The table lists the effective electron mass, volume per atom, density and minimum direct gap of 17 crystals of three elements, calculated with revPBE+D3(BJ) in CP2K.

```
crystal,structure,electron mass (mₑ),volume per atom (Å³),density (g/cm³),minimum direct gap (eV)
Mg3CdF8,C2/m,0.58,12.6,3.700,5.175
SnSiO4,P2,0.49,14.2,4.115,2.659
MgSiO3,C2/m,0.43,10.1,3.299,4.940
Zn3N2O8,P2_1/c,0.40,10.1,4.449,3.342
AlInS3,Cm,0.36,19.8,3.993,1.835
Ge2N2O,Cmc2_1,0.34,13.7,4.590,3.044
Al3AsP2,P3m1,0.32,20.5,2.939,2.578
Al2AsP,R3m,0.31,20.9,3.176,2.308
TlBiI4,Cmmm,0.30,47.0,5.427,1.026
Ge2CO2,I-4m2,0.28,12.0,5.245,1.492
GaAlN2,R3m,0.24,10.9,4.765,2.826
TlAsI4,Cmmm,0.24,41.4,5.263,0.570
SrPbO2,Pma2,0.22,17.9,7.576,1.098
LiGaS2,R3m,0.21,19.0,3.079,0.939
TlPbBr3,cubic perovskite,0.18,40.2,5.380,1.434
ZnSnP2,I-42d,0.09,22.1,4.625,1.051
Cd5TeSe4,I-4m2,0.06,29.6,5.641,0.584
```

Where the minimum direct gap is larger, the effective electron mass is usually larger too. Compare GaAlN2 and AlInS3: the minimum direct gap is 2.826 eV for GaAlN2 and 1.835 eV for AlInS3, yet the effective electron mass of GaAlN2, 0.24 mₑ, is smaller than that of AlInS3, 0.36 mₑ. The tendency also fails for ZnSnP2 relative to TlAsI4: despite a larger minimum direct gap (1.051 eV against 0.570 eV), ZnSnP2 shows a smaller effective electron mass, namely 0.09 mₑ against 0.24 mₑ. The mean minimum direct gap is 1.010 eV among the 3 crystals that contain thallium and 2.419 eV among the others.